Calculations with PBE, performed in FLEUR, provide the band gaps of the 9 crystals of space group P6_3/mmc that contain sulfur gathered in the following table. Structural relaxation had been carried out beforehand with PBEsol, and these structures were used without change. The column for mean atomic mass is derived from the chemical formula rather than from the calculations.

| crystal | band gap (eV) | mean atomic mass (u) |
|---|---|---|
| BaTaS3 | 0.00 | 82.89 |
| Cs3CuS | 1.79 | 98.87 |
| Ti2CS | 0.00 | 34.95 |
| BaSnS3 | 0.40 | 70.44 |
| Rb2S | 2.18 | 67.67 |
| Zr2CS | 0.00 | 56.63 |
| NaLiS2 | 0.94 | 23.51 |
| NaS | 1.30 | 27.52 |
| BaNbS3 | 0.00 | 65.28 |

For these crystals, the band gap and the mean atomic mass appear to vary independently of one another. The mean band gap is 0.13 eV among the 3 crystals that contain barium and 1.04 eV among the remaining ones. It is worth recalling that PBE tends to give band gaps smaller than those measured.